Below are band gap and volume per atom of 10 crystals that contain strontium, calculated with optB88-vdW using SIESTA 5.4.2.

| crystal | band gap (eV) | volume per atom (Å³) |
|---|---|---|
| SrPb3 (Cu3Au type) | 0.0 | 32.4 |
| Sr5CaGeSnO2 (Amm2) | 0.0 | 25.6 |
| SrGe2 (I4/mmm) | 0.0 | 29.6 |
| Sr3Ti2SnO9 (P4/mmm) | 1.8 | 12.8 |
| SrTi2PbO6 (P4/mmm) | 1.9 | 12.3 |
| SrZr2PbO6 (P4/mmm) | 3.0 | 14.6 |
| SrHf2PbO6 (P4/mmm) | 3.1 | 14.3 |
| SrO (rock salt) | 3.3 | 17.3 |
| Sr2NbInO6 (Fm-3m) | 3.5 | 14.0 |
| BaSrP4O12 (P2/m) | 5.1 | 11.7 |

The series SrTi2PbO6 1.9 eV, SrZr2PbO6 3.0 eV, SrHf2PbO6 3.1 eV replaces one element by the next one down its group. The band gap grows at each step. Crystals with a larger volume per atom mostly have a smaller band gap. The trend does not hold for SrO and Sr3Ti2SnO9. Although the volume per atom of SrO is larger (17.3 Å³ versus 12.8 Å³), its band gap is larger (3.3 eV versus 1.8 eV).